For 8 crystals that contain aluminium, the density of states near the Fermi level and volume per atom were calculated with r2SCAN, using VASP, and the results are collected in the following table. The mean atomic mass is not a result of the calculations but follows directly from the chemical formula.

```
crystal   structure  DOS within 0.2 eV of the Fermi level (states/eV per atom)  volume per atom (Å³)  mean atomic mass (u)
Al4CoNi3       Pmmm                                                        0.5                11.602                  42.9
Al4PN3         Amm2                                                        0.0                12.609                  22.6
AlMo4P2C      P-3m1                                                        0.7                14.124                  60.6
Al2Mo          Cmmm                                                        0.7                15.004                  50.0
Al3Mo2       I4/mmm                                                        0.5                15.256                  54.6
Ti6AlNi        Pm-3                                                        1.3                15.733                  46.6
AlAg           P2/m                                                        0.3                16.380                  67.4
Ta2NbAl6       C222                                                        0.6                16.635                  68.5
```

No clear relation between the volume per atom and the density of states near the Fermi level can be seen in this table. At one end of the range lies Ti6AlNi, whose density of states near the Fermi level of 1.3 states/eV per atom is the highest in the table. At the other end lies Al4PN3, with 0.0 states/eV per atom.